Using PET-MAD-S 1.6 in UPET, we calculated the elastic constant C33, elastic constant C44 and minimum optical phonon frequency of 12 crystals of four elements, and the results are listed below. Mean atomic mass needs no calculation of the crystal. It is fixed by the formula.

```
crystal,structure,mean atomic mass (u),C33 (GPa),C44 (GPa),min. optical phonon at Γ (cm⁻¹)
Cs2AuSbBr6,P4/mmm,106.4,22.1,6.6,20.02
Ga4InSb3As2,R3m,90.9,110.1,26.9,32.28
Sn4Te3SeS4,R3m,88.7,60.9,16.5,46.83
AlGaIn4As6,P3m1,83.8,125.0,25.0,30.82
Zr2Ge2PI,P4mm,80.9,29.2,26.1,77.23
CaGe3Se2S2,P4/mmm,60.0,161.2,24.1,-157.23
YSc2In2N5,R3m,47.8,359.8,89.7,82.54
LaScAlN3,P3m1,42.1,381.6,95.4,105.63
YAl3In2N6,P3m1,40.3,476.5,124.9,79.71
Mg2MoP2F,P-6m2,37.6,197.0,18.6,84.73
Li6WGeS8,P-42m,34.7,25.3,2.0,25.18
B4As2PN,R3m,29.8,451.8,123.0,124.59
```

At the top end of the elastic constant C44 range sits YAl3In2N6 with 124.9 GPa, and at the bottom end sits Li6WGeS8 with 2.0 GPa. Crystals with a higher elastic constant C33 tend to have a higher elastic constant C44 as well, though there are exceptions. Counterexample: Mg2MoP2F, elastic constant C33 197.0 GPa, elastic constant C44 18.6 GPa, against Ga4InSb3As2, elastic constant C33 110.1 GPa, elastic constant C44 26.9 GPa. The elastic constant C33 is higher for Mg2MoP2F, the elastic constant C44 lower. The same happens with CaGe3Se2S2 and Zr2Ge2PI: CaGe3Se2S2 has a higher elastic constant C33 than Zr2Ge2PI (161.2 GPa vs. 29.2 GPa) but a lower elastic constant C44 (24.1 GPa vs. 26.1 GPa). A mean elastic constant C44 of 108.2 GPa applies to the 4 crystals that contain nitrogen, against 18.2 GPa for all other entries.

In the phonon table, a negative frequency stands for an imaginary one. It means the structure is not stable in this form.